All values of mean nearest-neighbour distance and surface energy in this table come from PET-MAD-S 1.6+D3(BJ) calculations performed with UPET 0.3.1 on 11 films that contain germanium.

```json
[
  {"crystal": "Si2GeN4(010)", "crystal structure": "P2_1/m", "film": "5.9 Å", "mean nearest-neighbour distance (Å)": 1.6804, "surface energy (J/m²)": 2.856},
  {"crystal": "Al4GeO8(001)", "crystal structure": "C2/m", "film": "22.7 Å", "mean nearest-neighbour distance (Å)": 1.7832, "surface energy (J/m²)": 1.962},
  {"crystal": "Ge3N4(0001)", "crystal structure": "P6_3/m", "film": "7.7 Å", "mean nearest-neighbour distance (Å)": 1.7870, "surface energy (J/m²)": 2.462},
  {"crystal": "SiGeO4(010)", "crystal structure": "Cmmm", "film": "9.2 Å", "mean nearest-neighbour distance (Å)": 1.7911, "surface energy (J/m²)": 1.594},
  {"crystal": "ZnGeN2(100)", "crystal structure": "Pna2_1", "film": "8.2 Å", "mean nearest-neighbour distance (Å)": 1.8257, "surface energy (J/m²)": 2.047},
  {"crystal": "GeO2(100)", "crystal structure": "rutile", "film": "8.9 Å", "mean nearest-neighbour distance (Å)": 1.8427, "surface energy (J/m²)": 1.381},
  {"crystal": "HfGeO4(100)", "crystal structure": "I-4m2", "film": "5.8 Å", "mean nearest-neighbour distance (Å)": 1.8496, "surface energy (J/m²)": 1.112},
  {"crystal": "GeSnO4(100)", "crystal structure": "Cmmm", "film": "6.5 Å", "mean nearest-neighbour distance (Å)": 1.8837, "surface energy (J/m²)": 1.306},
  {"crystal": "TiPtGe(110)", "crystal structure": "half-Heusler", "film": "10.5 Å", "mean nearest-neighbour distance (Å)": 2.5182, "surface energy (J/m²)": 2.376},
  {"crystal": "CsGeBr2Cl(010)", "crystal structure": "Cm", "film": "16.0 Å", "mean nearest-neighbour distance (Å)": 2.6989, "surface energy (J/m²)": 0.171},
  {"crystal": "Mg2Ge(111)", "crystal structure": "antifluorite", "film": "3.7 Å", "mean nearest-neighbour distance (Å)": 2.7018, "surface energy (J/m²)": 0.819}
]
```

There is a general tendency for the surface energy to be lower where the mean nearest-neighbour distance is larger. One deviation concerns TiPtGe(110) and SiGeO4(010), where the mean nearest-neighbour distance is larger for TiPtGe(110) (2.5182 Å, compared with 1.7911 Å for SiGeO4(010)) but the surface energy of TiPtGe(110) (2.376 J/m²) is higher than that of SiGeO4(010) (1.594 J/m²). At the upper end of the range of mean nearest-neighbour distance lies Mg2Ge(111) with 2.7018 Å, and at the lower end Si2GeN4(010) with 1.6804 Å.